Table of volume per atom and formation energy for crystals of space group P2/m

This table gives the volume per atom and formation energy of 7 crystals of space group P2/m as calculated with PBEsol in GPAW.

```json
[
  {"crystal": "Au3SnSb", "volume per atom (Å³)": 22.7, "formation energy (eV/atom)": -0.0585},
  {"crystal": "Ti3TaAl6Ni2", "volume per atom (Å³)": 14.6, "formation energy (eV/atom)": -0.4303},
  {"crystal": "TaW3Si8", "volume per atom (Å³)": 13.7, "formation energy (eV/atom)": -0.4532},
  {"crystal": "Al7Co5Pt2", "volume per atom (Å³)": 12.3, "formation energy (eV/atom)": -0.6850},
  {"crystal": "BaCaMg4P4", "volume per atom (Å³)": 23.0, "formation energy (eV/atom)": -0.9440},
  {"crystal": "NaMgHBr2", "volume per atom (Å³)": 20.8, "formation energy (eV/atom)": -1.1499},
  {"crystal": "HfGe4SnO8", "volume per atom (Å³)": 14.3, "formation energy (eV/atom)": -1.7445}
]
```

In these data the volume per atom does not follow the formation energy in any evident way.